This table covers 19 crystals of space group R3m that contain phosphorus. Listed are minimum direct gap, mean nearest-neighbour distance and density, calculated at the PBEsol level with VASP. The mean atomic mass column is derived from the formula and was not calculated.

```json
[
  {"crystal": "ZnInPTe", "mean atomic mass (u)": 84.7, "minimum direct gap (eV)": 0.48, "mean nearest-neighbour distance (Å)": 2.4577, "density (g/cm³)": 5.3},
  {"crystal": "AlTlP2", "mean atomic mass (u)": 73.3, "minimum direct gap (eV)": 0.46, "mean nearest-neighbour distance (Å)": 2.4195, "density (g/cm³)": 5.2},
  {"crystal": "Ga4InAs3P2", "mean atomic mass (u)": 68.0, "minimum direct gap (eV)": 0.54, "mean nearest-neighbour distance (Å)": 2.4124, "density (g/cm³)": 5.0},
  {"crystal": "In7AsP6", "mean atomic mass (u)": 76.0, "minimum direct gap (eV)": 0.27, "mean nearest-neighbour distance (Å)": 2.5507, "density (g/cm³)": 4.9},
  {"crystal": "AlIn6As3P4", "mean atomic mass (u)": 76.0, "minimum direct gap (eV)": 0.17, "mean nearest-neighbour distance (Å)": 2.5304, "density (g/cm³)": 4.9},
  {"crystal": "Ga5As3P2", "mean atomic mass (u)": 63.5, "minimum direct gap (eV)": 0.83, "mean nearest-neighbour distance (Å)": 2.3953, "density (g/cm³)": 4.9},
  {"crystal": "Ga3PO7", "mean atomic mass (u)": 32.0, "minimum direct gap (eV)": 3.40, "mean nearest-neighbour distance (Å)": 1.7177, "density (g/cm³)": 4.8},
  {"crystal": "B5Sb2P3", "mean atomic mass (u)": 39.0, "minimum direct gap (eV)": 1.33, "mean nearest-neighbour distance (Å)": 2.0028, "density (g/cm³)": 4.6},
  {"crystal": "AlGa3TlP5", "mean atomic mass (u)": 59.5, "minimum direct gap (eV)": 0.58, "mean nearest-neighbour distance (Å)": 2.3741, "density (g/cm³)": 4.6},
  {"crystal": "Ga5AsP4", "mean atomic mass (u)": 54.7, "minimum direct gap (eV)": 1.28, "mean nearest-neighbour distance (Å)": 2.3606, "density (g/cm³)": 4.4},
  {"crystal": "Al4In3As4P3", "mean atomic mass (u)": 60.4, "minimum direct gap (eV)": 0.80, "mean nearest-neighbour distance (Å)": 2.4791, "density (g/cm³)": 4.2},
  {"crystal": "Ga3BP4", "mean atomic mass (u)": 43.0, "minimum direct gap (eV)": 0.75, "mean nearest-neighbour distance (Å)": 2.2020, "density (g/cm³)": 4.0},
  {"crystal": "AlGa2InP4", "mean atomic mass (u)": 50.6, "minimum direct gap (eV)": 1.24, "mean nearest-neighbour distance (Å)": 2.3757, "density (g/cm³)": 3.9},
  {"crystal": "Al7SbAs5P", "mean atomic mass (u)": 51.2, "minimum direct gap (eV)": 0.70, "mean nearest-neighbour distance (Å)": 2.4550, "density (g/cm³)": 3.6},
  {"crystal": "Al2Ga2AsP3", "mean atomic mass (u)": 45.2, "minimum direct gap (eV)": 1.43, "mean nearest-neighbour distance (Å)": 2.3707, "density (g/cm³)": 3.6},
  {"crystal": "Al3InP4", "mean atomic mass (u)": 40.0, "minimum direct gap (eV)": 1.96, "mean nearest-neighbour distance (Å)": 2.3826, "density (g/cm³)": 3.1},
  {"crystal": "Al4GaP5", "mean atomic mass (u)": 33.3, "minimum direct gap (eV)": 2.10, "mean nearest-neighbour distance (Å)": 2.3649, "density (g/cm³)": 2.7},
  {"crystal": "Al7BP8", "mean atomic mass (u)": 28.0, "minimum direct gap (eV)": 1.00, "mean nearest-neighbour distance (Å)": 2.2903, "density (g/cm³)": 2.4},
  {"crystal": "AlSiP", "mean atomic mass (u)": 28.7, "minimum direct gap (eV)": 1.78, "mean nearest-neighbour distance (Å)": 2.3344, "density (g/cm³)": 2.3}
]
```

In7AsP6 has the largest mean nearest-neighbour distance, 2.5507 Å, and Ga3PO7 the smallest, 1.7177 Å. The table shows a tendency for mean nearest-neighbour distance to be larger where mean atomic mass is higher. Ga5AsP4 and Al3InP4 do not fit this pattern. Mean atomic mass is higher for Ga5AsP4 (54.7 u against 40.0 u), while its mean nearest-neighbour distance is smaller (2.3606 Å against 2.3826 Å).